**Band gap and ionisation energy across films that contain antimony**

Let's start with the table. It has 11 films that contain antimony, and the band gap and ionisation energy for each come from calculations with PW91 in SIESTA 5.4.2. Before these calculations, the crystal structures had already been relaxed with PBEsol.

| crystal | crystal structure | film | band gap (eV) | ionisation energy (eV) |
|---|---|---|---|---|
| Li2NbSbO6(010) | Amm2 | 13.3 Å | 1.5 | 7.584 |
| K3SbS4(001) | I-43m | 7.7 Å | 2.3 | 5.566 |
| GaIn2SbAs2(11-20) | P3m1 | 4.3 Å | 1.5 | 4.992 |
| In2SbP(11-20) | P3m1 | 8.7 Å | 1.2 | 4.868 |
| Si4SbN3O2(110) | – | 9 Å, Sb at the surface | 0.7 | 4.822 |
| ZnSnSbAs(11-20) | R3m | 10.6 Å | 0.4 | 4.794 |
| Ga3SbAs2(100) | C2 | 12.4 Å | 0.8 | 4.659 |
| In3SbAs2(100) | I-4m2 | 6.6 Å | 0.2 | 4.630 |
| GaIn4Sb5(100) | Imm2 | 6.8 Å | 0.2 | 4.499 |
| Al3Ga2Sb5(100) | C2 | 14.6 Å | 0.4 | 4.430 |
| Rb3Sb(0001) | P6_3/mmc | 5.6 Å | 0.6 | 1.170 |

A crystal with a higher ionisation energy here usually also has a larger band gap, though it isn't a strict rule. If you compare In3SbAs2(100) with Rb3Sb(0001), it goes against the trend. In3SbAs2(100) has the higher ionisation energy (4.630 eV against 1.170 eV), and still its band gap (0.2 eV) is smaller than that of Rb3Sb(0001) (0.6 eV). The ionisation energy spans from 1.170 eV for Rb3Sb(0001) up to 7.584 eV for Li2NbSbO6(010).